Calculations with revPBE in GPAW were carried out for 8 crystals that contain indium, and the resulting mean nearest-neighbour distance, formation energy and band gap are tabulated below. Unlike the other columns, the mean atomic mass is obtained from the formula alone and was not calculated.

```
crystal            mean nearest-neighbour distance (Å)  mean atomic mass (u)  formation energy (eV/atom)  band gap (eV)
ScGaIn2O6 (R3)                                    2.07                  44.0                       -1.92          2.264
Sc2AlInN4 (Cmmm)                                  2.19                  36.0                       -0.91          1.010
AlGa2InO6 (R3)                                    1.97                  37.7                       -1.84          2.298
In2O3 (C2/m)                                      2.11                  55.5                       -1.34          0.794
InFeCo2 (Heusler)                                 2.61                  72.1                        0.06          0.000
YSc2InN4 (P4mm)                                   2.25                  43.7                       -1.11          0.510
ScInN2 (R-3m)                                     2.29                  46.9                       -0.62          1.903
In3SbAsP (Imm2)                                   2.70                  95.4                       -0.20          0.000
```

As a rule, though not without exceptions, the mean nearest-neighbour distance is larger for those crystals whose formation energy is higher. Exceptions do occur. For Sc2AlInN4, a formation energy of -0.91 eV/atom is found together with a mean nearest-neighbour distance of 2.19 Å, and for YSc2InN4, a formation energy of -1.11 eV/atom together with a mean nearest-neighbour distance of 2.25 Å. Thus Sc2AlInN4 has the higher formation energy, but its mean nearest-neighbour distance is smaller. For the 3 crystals that contain oxygen, the formation energy averages -1.70 eV/atom. The remaining crystals average -0.56 eV/atom. At one end of the range lies InFeCo2, whose formation energy of 0.06 eV/atom is the highest in the table. At the other end lies ScGaIn2O6, with -1.92 eV/atom.